# Band gap, ionisation energy and electron affinity of films with (11-20) faces

The table lists 8 films with (11-20) faces with their band gap, ionisation energy and electron affinity. All values were calculated with vdW-DF in SIESTA. The structures were relaxed beforehand with PBEsol.

| crystal | crystal structure | film | band gap (eV) | ionisation energy (eV) | electron affinity (eV) |
|---|---|---|---|---|---|
| K4PdPt(11-20) | R-3m | 5.4 Å | 1.034 | 2.17 | 1.14 |
| NaInSe2(11-20) | R-3m | 7.9 Å | 1.934 | 5.47 | 3.53 |
| MgZn3O4(11-20) | P3m1 | 8.1 Å | 2.052 | 5.74 | 3.68 |
| GaAlN2(11-20) | P3m1 | 4.7 Å | 1.695 | 5.49 | 3.79 |
| AlInO3(11-20) | R3c | 10.3 Å | 1.947 | 6.70 | 4.75 |
| AlGaO3(11-20) | R3c | 4.9 Å | 2.074 | 6.91 | 4.84 |
| Na3LiS4(11-20) | P-6m2 | 6.5 Å | 1.328 | 4.07 | 2.74 |
| InGaZnO4(11-20) | R3m | 6.6 Å | 1.755 | 6.47 | 4.72 |

Compare the ionisation energy with the electron affinity. In most cases the crystal whose ionisation energy is higher also has the larger electron affinity. MgZn3O4(11-20) and GaAlN2(11-20) break the pattern. With 5.74 eV against 5.49 eV, MgZn3O4(11-20) has the higher ionisation energy. Its electron affinity of 3.68 eV is smaller than the 3.79 eV of GaAlN2(11-20).

Of all the crystals here, AlGaO3(11-20) has the largest electron affinity: 4.84 eV. At the other end sits K4PdPt(11-20), with 1.14 eV. Take the averages. The 4 crystals that contain oxygen come to 4.50 eV in electron affinity, and the rest to 2.80 eV.